This table covers 11 single layers and gives band gap, ionisation energy and electron affinity for each. The values come from HSE06+D3(BJ) calculations run in VASP 6.6.1. All crystal structures had been relaxed with PBE before these calculations.

| crystal | band gap (eV) | ionisation energy (eV) | electron affinity (eV) |
|---|---|---|---|
| GeSnSe4 | 0.893 | 6.3 | 5.453 |
| CdGeCl6 | 3.916 | 8.8 | 4.847 |
| GaI3 | 2.304 | 6.9 | 4.571 |
| InI3 | 2.765 | 7.1 | 4.364 |
| GaGeTe | 1.367 | 5.4 | 3.988 |
| In2Te3 | 1.372 | 5.4 | 3.982 |
| BiI3 | 3.284 | 7.2 | 3.937 |
| AlI3 | 3.317 | 6.9 | 3.584 |
| GaS | 3.291 | 6.8 | 3.525 |
| CdSiCl6 | 5.184 | 8.6 | 3.401 |
| LiCuBr2 | 4.060 | 6.8 | 2.705 |

Electron affinity and band gap run in opposite directions, as a rule. A larger electron affinity mostly comes with a smaller band gap. Compare CdGeCl6 with In2Te3. The electron affinity is 4.847 eV for CdGeCl6 and 3.982 eV for In2Te3. The band gap is 3.916 eV and 1.372 eV. So CdGeCl6 has the larger electron affinity and yet the larger band gap.

Compare also GaI3 and GaGeTe. GaI3 has the larger electron affinity: 4.571 eV, while GaGeTe has 3.988 eV. Its band gap is nevertheless larger: 2.304 eV, while GaGeTe has 1.367 eV. Of the crystals, 3 contain germanium. Their mean electron affinity is 4.763 eV, against 3.759 eV for the others. The electron affinity ranges from 2.705 eV for LiCuBr2 to 5.453 eV for GeSnSe4.